### Point defects in crystals that contain oxygen: maximum atomic spin moment and gap between filled and empty levels

Here are 12 point defects in crystals that contain oxygen, each with its maximum atomic spin moment and gap between filled and empty levels. The numbers come from calculations with PBEsol, run in CP2K 2026.2. Before these calculations, the structures had already been relaxed with HSE06.

```
crystal,crystal structure,defect,max. spin moment of an atom (μB),gap between filled and empty levels (eV)
BaTiO3,R3m,"Si-doped, cell of 35 atoms",1.5,0.7
TiO2,I4_1/amd,"Na-doped, cell of 54 atoms",0.5,1.0
LaVO4,P2_1/c,"Hf-doped, cell of 24 atoms",0.7,0.5
MgSiO3,C2/c,"Bi-doped, cell of 40 atoms",0.4,0.3
SrTiO3,I4/mcm,"Ir-doped, cell of 40 atoms",2.4,0.5
MgO,rock salt,3.7% Nb,2.9,0.0
Al2O3,Pbcn,"Sn-doped, cell of 40 atoms",0.8,0.1
HfO2,P2_1/c,"Br-doped, cell of 24 atoms",0.5,0.1
Nb2O5,C2/c,"Zr-doped, cell of 28 atoms",0.6,0.4
ZrSiO4,I4_1/amd,"B-doped, cell of 48 atoms",0.2,0.2
Ca2SnO4,Pbam,"V-doped, cell of 28 atoms",1.1,0.8
Y2O3,C2/m,"Nb-doped, cell of 30 atoms",0.0,0.0
```

The 3 crystals that contain titanium have a mean gap between filled and empty levels of 0.7 eV. The others average 0.3 eV. There is no clear link between the maximum atomic spin moment and the gap between filled and empty levels in these crystals.